The values in the table below are the surface energy and mean nearest-neighbour distance of 14 films that contain niobium, calculated with SevenNet-0 using SevenNet.

| crystal | crystal structure | film | surface energy (J/m²) | mean nearest-neighbour distance (Å) |
|---|---|---|---|---|
| NbVS4(100) | Cmmm | 12.3 Å | 0.20 | 2.361 |
| Ta2NbSi6(001) | C222 | 19.7 Å | 1.56 | 2.568 |
| ScNbInC(10-10) | P6_3mc | 14.1 Å | 1.66 | 2.378 |
| Nb2Cr2CN(110) | P4mm | 4.3 Å | 1.82 | 1.995 |
| TaNbTc2(110) | Heusler | 4.5 Å | 1.82 | 2.559 |
| TiNbSi4(110) | F222 | 8.3 Å | 1.92 | 2.541 |
| ZrHfNbN3(11-20) | P3m1 | 7.9 Å | 1.95 | 2.146 |
| TaNbC2(11-20) | P-6m2 | 5.6 Å | 2.02 | 2.072 |
| Nb2Ni(100) | I4/mcm | 12.3 Å | 2.27 | 2.541 |
| Hf2NbN3(001) | Immm | 19.0 Å | 2.31 | 2.184 |
| Nb3Co8(100) | C2/m | 4.0 Å | 2.36 | 2.433 |
| TaNbN2(100) | Imm2 | 7.2 Å | 2.37 | 2.115 |
| HfNbC2(11-20) | R-3m | 8.0 Å | 2.90 | 2.180 |
| NbMo2(0001) | CdI2 type | 8.4 Å | 3.18 | 2.611 |

The largest mean nearest-neighbour distance belongs to NbMo2(0001) and the smallest mean nearest-neighbour distance belongs to Nb2Cr2CN(110), with values of 2.611 Å and 1.995 Å. As far as this table goes, the mean nearest-neighbour distance shows no clear dependence on the surface energy.